# Table of volume per atom and density for a set of crystals that contain carbon

This report covers 7 crystals that contain carbon. Their volume per atom and density were obtained from CHGNet 0.3.0 calculations carried out in the chgnet package and are given in the following table. The column for mean atomic mass requires no calculation, since it is determined by the formula.

| crystal | mean atomic mass (u) | volume per atom (Å³) | density (g/cm³) |
|---|---|---|---|
| AlGaW4C2 (P-6m2) | 107 | 13.436 | 13.2 |
| ZrHfCN (R3m) | 74 | 12.393 | 9.9 |
| Nb6P5C (P2/m) | 60 | 15.730 | 6.4 |
| V2GaC (P6_3/mmc) | 46 | 12.093 | 6.3 |
| Ti4CN3 (R-3m) | 31 | 9.743 | 5.2 |
| Ti2BC (P2_1/m) | 30 | 10.573 | 4.7 |
| SiC (P6_3mc) | 20 | 10.499 | 3.2 |

The largest volume per atom in the table belongs to Nb6P5C (15.730 Å³), the smallest to Ti4CN3 (9.743 Å³). The table shows a tendency for density and volume per atom to increase together, though not without exceptions. One departure from the trend concerns AlGaW4C2 and Nb6P5C. With a density of 13.2 g/cm³, AlGaW4C2 lies above Nb6P5C at 6.4 g/cm³, but its volume per atom, 13.436 Å³, is smaller than that of Nb6P5C, 15.730 Å³. For reference, the density follows from dividing the mean atomic mass by the volume per atom. A factor of 1.6605 converts the quotient from u/Å³ to g/cm³. Nb6P5C and V2GaC have nearly the same density (6.4 g/cm³ and 6.3 g/cm³) but clearly different values of volume per atom (15.730 Å³ and 12.093 Å³).